We calculated the band gaps of 6 crystals of space group Ibam with PBE as implemented in SIESTA, and the table that follows reports the values obtained. Before these calculations, the crystal structures had been relaxed with PBEsol. The column giving the mean atomic mass is determined by the formula of each crystal rather than by the calculations.

```
crystal	band gap (eV)	mean atomic mass (u)
Na3AlP2	1.452	26
LiAg3O2	0.844	60
Rb2CoSe2	0.000	78
Cs2CoSe2	0.000	97
K2CoSe2	0.000	59
ZnSiO3	3.610	28
```

As a rule, though not without exceptions, the crystals with a higher mean atomic mass are those with a smaller band gap. Not all crystals follow the trend, as LiAg3O2 and K2CoSe2 show. The mean atomic mass is higher for LiAg3O2 (60 u versus 59 u), but the band gap of LiAg3O2, 0.844 eV, is larger than that of K2CoSe2, 0.000 eV. Splitting the table into the 3 crystals that contain selenium and the rest, we obtain mean band gap values of 0.000 eV and 1.969 eV, respectively.